### Films with (010) faces: mean nearest-neighbour distance, band gap and surface energy

Listed below are 14 films with (010) faces together with their mean nearest-neighbour distance, band gap and surface energy, as obtained from calculations with r2SCAN in VASP 6.6.1.

```
crystal           crystal structure    film  mean nearest-neighbour distance (Å)  band gap (eV)  surface energy (J/m²)
TiSi(010)                      Cmmm  12.3 Å                                 2.64           0.00                   1.19
GeSnN2(010)                    Ima2   7.7 Å                                 1.90           1.42                   1.15
Ca3Au(010)                     Pnma  14.6 Å                                 3.00           0.00                   0.53
Al2In2BP5(010)                   Cm   7.7 Å                                 2.22           1.49                   0.72
Zr2NbCN2(010)                  Imm2   9.0 Å                                 2.18           0.00                   1.54
PdPtSi2(010)                 Pmc2_1   6.0 Å                                 2.37           0.00                   2.03
Al2Se3(010)                      Cc  10.0 Å                                 2.36           2.28                   0.48
ZnBeHgTe3(010)                   Cm   4.3 Å                                 2.47           2.15                   0.21
Hf2TaC3(010)                   Immm   9.1 Å                                 2.21           0.00                   1.78
Mg3ZnCd2Te6(010)                 Cm   6.8 Å                                 2.72           2.33                   0.36
Al2InBi2As(010)                  Cm   6.7 Å                                 2.59           0.25                   0.49
WMo2(010)                      Fmmm   4.4 Å                                 2.57           0.00                   3.03
CaCl2(010)                     Pnnm  13.0 Å                                 2.71           5.92                   0.32
Al3Ga2P5(010)                    Cm   3.9 Å                                 2.28           2.47                   0.79
```

The highest surface energy in the table belongs to WMo2(010) (3.03 J/m²), whereas the lowest surface energy is found for ZnBeHgTe3(010) (0.21 J/m²). The data suggest an inverse link between band gap and surface energy, in the sense that a lower surface energy is mostly found together with a larger band gap. The trend does not hold for all pairs. The band gap of GeSnN2(010) is larger than that of Ca3Au(010) (1.42 eV against 0.00 eV), but its surface energy is higher (1.15 J/m² against 0.53 J/m²). Al3Ga2P5(010) and ZnBeHgTe3(010) also depart from the tendency. The band gap of Al3Ga2P5(010) is larger (2.47 eV compared with 2.15 eV), but its surface energy is higher, at 0.79 J/m² against 0.21 J/m² for ZnBeHgTe3(010).